## Work function, mean nearest-neighbour distance and density of states near the Fermi level for films that contain arsenic

Below are work function, mean nearest-neighbour distance and density of states near the Fermi level of 8 films that contain arsenic, all computed with rev-vdW-DF2 in CP2K.

| crystal | crystal structure | film | work function (eV) | mean nearest-neighbour distance (Å) | DOS within 0.2 eV of the Fermi level (states/eV per atom) |
|---|---|---|---|---|---|
| Sc5In5As4N6(11-20) | – | 8 Å, As at the surface | 4.54 | 2.2858 | 0.370 |
| NiSi2AsP2(010) | – | 11 Å, As at the surface | 5.23 | 2.2856 | 0.420 |
| Cu4SbAs(001) | – | 12 Å, As at the surface | 4.70 | 2.5922 | 0.444 |
| Hf2Ge2SbAs(100) | – | 8 Å, As at the surface | 4.43 | 2.7517 | 0.554 |
| BaRh2As2(101) | I4/mmm | 11.5 Å | 4.08 | 2.6149 | 0.563 |
| BaRu2As2(101) | I4/mmm | 11.8 Å | 4.33 | 2.6296 | 0.702 |
| MoSiAs(001) | – | 8 Å, As at the surface | 5.14 | 2.6353 | 0.832 |
| BaPdAs(11-20) | P-6m2 | 6.5 Å | 3.28 | 2.7778 | 1.105 |

Crystals with a larger mean nearest-neighbour distance mostly have a higher density of states near the Fermi level as well. Compare Hf2Ge2SbAs(100) with BaRu2As2(101). With 2.7517 Å, Hf2Ge2SbAs(100) has the larger mean nearest-neighbour distance (against 2.6296 Å), yet its density of states near the Fermi level of 0.554 states/eV per atom is lower than the 0.702 states/eV per atom of BaRu2As2(101).